# A table of ionisation energy and band gap for films with (110) faces that contain tellurium

The table lists the ionisation energy and band gap of 12 films with (110) faces that contain tellurium, all calculated with PBEsol in GPAW.

```
crystal            crystal structure                     film  ionisation energy (eV)  band gap (eV)
BaSrTe2(110)                       –   9 Å, Ba at the surface                    3.94           1.48
Pb2TeS(110)                   P4/mmm                   12.6 Å                    4.48           0.47
SnPbTe2(110)                       –  10 Å, Sn at the surface                    4.10           0.23
Mg5Zn5Te6Se4(110)                  –  11 Å, Se at the surface                    5.54           1.71
Cd2TeSe(110)                       –   9 Å, Te at the surface                    5.22           1.22
ZrGeTe4(110)                  Cmc2_1                    7.7 Å                    4.80           0.58
CdTe(110)                zinc blende                    7.0 Å                    5.24           1.52
GeSnTeSe(110)                   P4mm                    5.9 Å                    4.22           0.78
Mg5Zn5Te6S4(110)                   –   11 Å, S at the surface                    5.47           1.51
ZnTe(110)                zinc blende                   17.2 Å                    5.12           1.58
GaCuTe2(110)                       –   8 Å, Te at the surface                    4.76           0.84
MgCdTe2(110)                   I-42d                    9.1 Å                    5.62           1.98
```

Crystals with a larger band gap tend to have a higher ionisation energy as well. BaSrTe2(110) and ZrGeTe4(110) provide a counterexample. The band gap of BaSrTe2(110) is larger (1.48 eV against 0.58 eV), but the ionisation energy of BaSrTe2(110) is lower (3.94 eV against 4.80 eV). ZnTe(110) and Mg5Zn5Te6S4(110) also go against the tendency. With 1.58 eV for ZnTe(110) and 1.51 eV for Mg5Zn5Te6S4(110), ZnTe(110) has the larger band gap, and yet its ionisation energy of 5.12 eV is lower than that of Mg5Zn5Te6S4(110) at 5.47 eV. At 1.98 eV, the band gap of MgCdTe2(110) is the largest in the table. At the other end stands SnPbTe2(110), whose band gap of 0.23 eV is the smallest.